# Calculated values of density and volume per atom for crystals of space group P4/mmm

For 14 crystals of space group P4/mmm, the density and volume per atom were calculated with PW91 using GPAW. The results are tabulated below.

<table>
<tr><th>crystal</th><th>density (g/cm³)</th><th>volume per atom (Å³)</th></tr>
<tr><td>LiMg</td><td>1.3</td><td>20.36</td></tr>
<tr><td>LiAs</td><td>4.1</td><td>16.41</td></tr>
<tr><td>LiInO</td><td>5.5</td><td>13.87</td></tr>
<tr><td>InAlN2</td><td>6.4</td><td>10.98</td></tr>
<tr><td>Sb</td><td>6.8</td><td>29.88</td></tr>
<tr><td>Pb2TeS</td><td>7.6</td><td>31.35</td></tr>
<tr><td>InCu6Sn</td><td>8.8</td><td>14.55</td></tr>
<tr><td>NiCu</td><td>8.9</td><td>11.38</td></tr>
<tr><td>ZrTaB2</td><td>9.2</td><td>13.23</td></tr>
<tr><td>AgPd</td><td>10.8</td><td>16.43</td></tr>
<tr><td>IrRuSi2</td><td>11.0</td><td>13.20</td></tr>
<tr><td>AgRu</td><td>11.0</td><td>15.71</td></tr>
<tr><td>VIr</td><td>14.5</td><td>13.93</td></tr>
<tr><td>NbIr</td><td>14.8</td><td>16.02</td></tr>
</table>

Across the table, the volume per atom ranged from 10.98 Å³ for InAlN2 to 31.35 Å³ for Pb2TeS. In this set, the density did not follow the volume per atom in any clear way. Density was obtained as the mean atomic mass in u divided by the volume per atom in Å³, multiplied by 1.6605 to give g/cm³. With an almost equal volume per atom, at 16.41 Å³ and 16.43 Å³, LiAs and AgPd still differed in the density, at 4.1 g/cm³ and 10.8 g/cm³.